# Calculation record: density, volume per atom and band gap of crystals of space group Cm

This table contains 16 crystals of space group Cm. For each, the density, volume per atom and band gap were calculated with r2SCAN in VASP.

```
crystal         density (g/cm³)  volume per atom (Å³)  band gap (eV)
Sc3AlB2N6                  3.46                 10.69          2.471
Ti2NbVO8                   4.12                 12.36          0.526
Al3GaIn2Sb2As4             4.79                 26.67          0.979
YSc2GaN4                   5.30                 11.93          1.063
LuNb2AlO8                  5.34                 13.36          3.577
GaInSbAs                   5.51                 28.75          0.000
In4CdSb4Se                 5.54                 34.12          0.000
MgCd2O3                    5.55                 14.82          0.868
In4HgSb4Se                 5.94                 34.29          0.000
Cd2CuGeO4                  6.30                 14.01          0.000
Y2AlIn3N6                  6.82                 12.85          0.927
Ni7PtSi8                   6.99                 12.33          0.000
Hg5SeS4                    7.49                 26.83          0.000
TiW2Si3                    9.51                 14.54          0.000
WMo3N2                    11.46                 12.06          0.000
TiAu4Pt4                  18.37                 16.23          0.000
```

TiAu4Pt4 shows the highest density in the table, 18.37 g/cm³. The lowest density, 3.46 g/cm³, belongs to Sc3AlB2N6. Across the table, the band gap mostly decreases as the density increases. Y2AlIn3N6 and GaInSbAs depart from this tendency. The density of Y2AlIn3N6 is higher (6.82 g/cm³ against 5.51 g/cm³), but its band gap is larger (0.927 eV against 0.000 eV). For the 3 crystals that contain titanium, the mean density is 10.67 g/cm³. The remaining entries average 6.19 g/cm³. YSc2GaN4 and LuNb2AlO8 have nearly the same density (5.30 g/cm³ and 5.34 g/cm³) but clearly different band gaps (1.063 eV and 3.577 eV).